I ran r2SCAN calculations in VASP for 20 crystals that contain zinc. The table gives their band gaps. The mean atomic mass was not calculated. It is read off from the formula of each crystal.

```
crystal,structure,band gap (eV),mean atomic mass (u)
RbZnI3,cubic perovskite,0.00,106
KZnI3,cubic perovskite,0.00,97
ZnGeSb2,P3m1,0.00,95
MgZnTe2,R3m,1.86,86
ZnSb2C,I-42d,0.31,80
Cu2ZnSnSe4,I-42m,0.00,78
Zn2As,cubic Laves,0.00,69
YbZn2F2,P-3m1,0.00,68
ZnSnP2,I-42d,1.25,62
ZnAs2C,P3m1,0.00,57
ZnS,NiAs type,0.81,49
ZnS,zinc blende,2.71,49
Zn3Sb4O6F6,I-43m,3.23,47
Zn2S3,P-3m1,0.00,45
ZnS2,Pa-3,1.95,43
ZnO,P4_2/mnm,1.20,41
NaZnCl3,cubic perovskite,2.35,39
MgZn3O4,Cm,1.81,36
K8MgZn7F24,Pm-3m,5.89,31
ZnH4C4O4,C2,5.54,14
```

Mean atomic mass and band gap mostly move in opposite directions. Where the mean atomic mass is higher, the band gap is usually smaller. Compare MgZnTe2 with Zn2S3. MgZnTe2 has the higher mean atomic mass of the two, 86 u against 45 u. Its band gap is still larger, 1.86 eV against 0.00 eV. A further case is Zn3Sb4O6F6 next to MgZn3O4. The mean atomic mass is 47 u for Zn3Sb4O6F6 and 36 u for MgZn3O4, which makes it higher for Zn3Sb4O6F6. The band gap of Zn3Sb4O6F6, at 3.23 eV, is still larger than that of MgZn3O4, at 1.81 eV. 3 crystals in the table contain magnesium. Their mean band gap is 3.19 eV, against 1.14 eV for the others. Keep in mind that these calculations say nothing about whether each crystal can actually be made. A few are known only on paper.